Mean nearest-neighbour distance, density of states near the Fermi level and surface energy of films with (010) faces

This table covers 14 films with (010) faces. For each crystal it gives the mean nearest-neighbour distance, density of states near the Fermi level and surface energy. The values come from calculations with PBEsol, run in Quantum ESPRESSO 7.5.

```
crystal,crystal structure,film,mean nearest-neighbour distance (Å),DOS within 0.2 eV of the Fermi level (states/eV per atom),surface energy (J/m²)
ZrNb3(010),Cmmm,7.2 Å,2.81,1.443,1.992
TiTa(010),Cmmm,11.5 Å,2.72,1.800,2.296
Ta4V(010),Fmmm,9.2 Å,2.69,1.326,2.542
Ti9Se2(010),Pbam,7.7 Å,2.65,1.535,1.605
W3Mo2(010),Fmmm,4.4 Å,2.56,1.058,3.284
ScVSi2(010),Pmc2_1,10.1 Å,2.47,0.817,1.993
PdPtGe2(010),Pmc2_1,12.3 Å,2.46,0.479,1.866
TiVSi4(010),Amm2,3.5 Å,2.44,1.239,2.303
Al4Cu5Ir(010),C2/m,8.0 Å,2.44,0.438,1.565
Ni2SiGe(010),Pmc2_1,17.0 Å,2.28,0.425,2.271
Mn2AsP(010),Pmc2_1,17.7 Å,2.27,0.573,2.193
ZrHf4N5(010),Immm,4.5 Å,2.21,0.453,1.717
Hf2TiMoC4(010),C2/m,6.3 Å,2.06,0.404,3.415
CrB4(010),Pnnm,5.4 Å,1.74,0.341,4.483
```

No clear link between the surface energy and the mean nearest-neighbour distance appears in this table.